Calculation results for carbon-doped crystals, substitution energy, change in volume per atom and distance to the site's neighbours

The table lists the substitution energy, change in volume per atom and distance to the site's neighbours of 18 carbon-doped crystals. All values were calculated with PBE in the unnamed plane-wave code.

| crystal | crystal structure | defect | substitution energy (eV) | change in volume (%) | mean distance to neighbours (Å) |
|---|---|---|---|---|---|
| Al2Ga2AsPN2 | P2 | C-doped, cell of 32 atoms | 1.5 | -3.309 | 1.9897 |
| AlGa2AsP2 | P3m1 | C-doped, cell of 24 atoms | 2.3 | -5.177 | 2.0358 |
| Ga2AsP | C2 | C-doped, cell of 36 atoms | 2.7 | -2.755 | 2.0540 |
| FeNiB2 | Pmn2_1 | C-doped, cell of 32 atoms | 2.0 | 0.309 | 2.0599 |
| AlWMo2N4 | Cm | C-doped, cell of 24 atoms | 1.2 | -0.504 | 2.0765 |
| Ga3As2P | P3m1 | C-doped, +0.5% biaxial strain in the (0001) plane, cell of 24 atoms | 3.1 | -1.323 | 2.0974 |
| SiGe7 | P-43m | C-doped, cell of 64 atoms | 2.2 | -2.031 | 2.1197 |
| AlW2N | P6_3/mmc | C-doped, cell of 32 atoms | 0.3 | 0.214 | 2.1707 |
| InN | wurtzite | C-doped, cell of 36 atoms | 2.9 | 0.477 | 2.1882 |
| TaWN2 | Pmm2 | C-doped, cell of 24 atoms | 0.4 | 0.295 | 2.2278 |
| TaNbN2 | Imm2 | C-doped, cell of 32 atoms | 1.5 | 0.259 | 2.2283 |
| Zr4Hf3N7 | C2/m | C-doped, cell of 28 atoms | 1.2 | 0.601 | 2.2700 |
| Sc3InB | Pm-3m | C-doped, cell of 35 atoms | -1.4 | -1.287 | 2.2874 |
| Zr2Hf2N3 | R3m | C-doped, −0.8% biaxial strain in the (0001) plane, cell of 28 atoms | 1.5 | 0.185 | 2.2920 |
| YSc5In2N8 | R3m | C-doped, cell of 48 atoms | 3.2 | 0.496 | 2.2937 |
| Sc4In3N7 | C2/m | C-doped, cell of 28 atoms | 3.4 | 0.809 | 2.3020 |
| Mo3B | Cmcm | C-doped, cell of 24 atoms | 1.0 | -0.536 | 2.3279 |
| YSc3AlN5 | R3m | C-doped, cell of 30 atoms | 3.9 | 0.745 | 2.3468 |

The change in volume per atom tends to follow the distance to the site's neighbours. It is mostly larger where the distance to the site's neighbours is larger. Check C-doped Sc3InB and C-doped FeNiB2 for yourself. C-doped Sc3InB has the larger distance to the site's neighbours (2.2874 Å, against 2.0599 Å for C-doped FeNiB2), yet its change in volume per atom (-1.287 %) is smaller than that of C-doped FeNiB2 (0.309 %).

The tendency fails for C-doped Mo3B and C-doped InN too. With 2.3279 Å against 2.1882 Å, C-doped Mo3B has the larger distance to the site's neighbours. Its change in volume per atom, -0.536 %, is smaller than the 0.477 % found for C-doped InN. C-doped Ga2AsP and C-doped FeNiB2 have nearly the same distance to the site's neighbours, 2.0540 Å and 2.0599 Å. Their change in volume per atom differs clearly, -2.755 % against 0.309 %. Split the table in two. The 4 crystals that contain phosphorus average -3.141 % in change in volume per atom. The others average 0.002 %. The change in volume per atom is largest for C-doped Sc4In3N7 and smallest for C-doped AlGa2AsP2. The values are 0.809 % and -5.177 %. The defects are neutral. Their energies are for atoms exchanged with the pure elements.